A table of change in volume per atom, density of states near the Fermi level and distance to the site's neighbours for antimony-doped crystals

Calculated change in volume per atom, density of states near the Fermi level and distance to the site's neighbours are given for 12 antimony-doped crystals, using r2SCAN as implemented in the unnamed plane-wave code.

| crystal | crystal structure | defect | change in volume (%) | DOS within 0.4 eV of the Fermi level (states/eV per atom) | mean distance to neighbours (Å) |
|---|---|---|---|---|---|
| Fe | fcc | Sb-doped, cell of 27 atoms | 1.9 | 0.847 | 2.64 |
| NbS | NiAs type | Sb-doped, cell of 48 atoms | 1.8 | 0.605 | 2.66 |
| MnPt3 | Cu3Au type | Sb-doped, cell of 32 atoms | 1.4 | 0.566 | 2.81 |
| MgPt5P | P4/mmm | Sb-doped, cell of 28 atoms | 3.1 | 0.401 | 2.58 |
| MoP | WC type | Sb-doped, cell of 36 atoms | 2.7 | 0.399 | 2.62 |
| Cu3AsSe4 | I-42m | Sb-doped, cell of 32 atoms | 1.2 | 0.363 | 2.55 |
| Sr2RuO4 | I4/mmm | Sb-doped, cell of 35 atoms | 1.7 | 0.363 | 1.96 |
| Ti3GeC2 | P6_3/mmc | Sb-doped, cell of 48 atoms | 1.0 | 0.313 | 2.96 |
| SnP | rock salt | Sb-doped, cell of 32 atoms | 0.3 | 0.312 | 2.78 |
| SiSn | Cm | Sb-doped, cell of 32 atoms | 0.1 | 0.177 | 2.70 |
| SiSn2Pb | P2_1/m | Sb-doped, cell of 32 atoms | 0.2 | 0.148 | 2.84 |
| Ge11Pb | P3m1 | Sb-doped, cell of 48 atoms | −0.1 | 0.119 | 2.64 |

The largest change in volume per atom in the table belongs to Sb-doped MgPt5P (3.1 %), the smallest to Sb-doped Ge11Pb (−0.1 %). A higher density of states near the Fermi level mostly goes with a larger change in volume per atom, though not in every case. An exception is Sb-doped Fe, whose density of states near the Fermi level of 0.847 states/eV per atom exceeds that of Sb-doped MgPt5P (0.401 states/eV per atom), yet whose change in volume per atom (1.9 %) is smaller than that of Sb-doped MgPt5P (3.1 %). Sb-doped NbS and Sb-doped MoP also deviate from this trend. Although Sb-doped NbS has the higher density of states near the Fermi level (0.605 states/eV per atom against 0.399 states/eV per atom for Sb-doped MoP), its change in volume per atom is smaller, at 1.8 % compared with 2.7 %. On average, change in volume per atom is 0.2 % for the 3 crystals that contain tin and 1.6 % for the rest.